Lattice parameters a of crystals of space group P4/mmm that contain nitrogen

The table lists the lattice parameters a of 13 crystals of space group P4/mmm that contain nitrogen, calculated with SevenNet-l3i5 in SevenNet 0.13.0. Unlike the other columns, the mean atomic mass follows directly from the formula.

```
crystal    mean atomic mass (u)  a (Å)
Fe7NiN2                    47.8  3.697
LuScN2                     62.0  3.286
TiWCN                      64.4  3.072
Ti2CN                      30.4  3.043
Zr2CN                      52.1  3.309
TiCrN2                     32.0  2.955
HfNbCN                     74.4  3.191
MnCu3N                     51.9  3.909
ZrCrN2                     42.8  3.153
HfCrN2                     64.6  3.111
Cr2FeRuN                   55.0  3.813
Ni2Cu2N                    51.7  3.897
Cr6CoRuN2                  50.0  3.770
```

The lattice parameter a ranges from 2.955 Å for TiCrN2 to 3.909 Å for MnCu3N. The lattice parameter a does not follow the mean atomic mass in any clear way here.